The table lists the maximum atomic spin moment and gap between filled and empty levels of 7 point defects in crystals that contain oxygen, as calculated with PBE0 in Quantum ESPRESSO. The crystal structures had been relaxed beforehand with r2SCAN.

\begin{tabular}{lrrrr}
\hline
crystal & crystal structure & defect & max. spin moment of an atom (μB) & gap between filled and empty levels (eV) \\
\hline
Ta3NbO10 & Cm & 10\% N & 0.607 & 3.38 \\
SrWO4 & I4\_1/a & 12.5\% N & 0.570 & 2.88 \\
Al2CO & P-6m2 & P-doped, cell of 32 atoms & 0.033 & 1.35 \\
NbVMoO8 & Cm & 6.25\% F & 0.670 & 2.76 \\
ScTaO4 & Pc & 12.5\% N & 0.650 & 2.70 \\
Li2Ti6O13 & C2/m & 3.85\% N & 0.583 & 2.87 \\
Na4FeO4 & P-1 & 12.5\% Mg & 3.616 & 2.36 \\
\hline
\end{tabular}

No clear relation between the gap between filled and empty levels and the maximum atomic spin moment is seen in this table.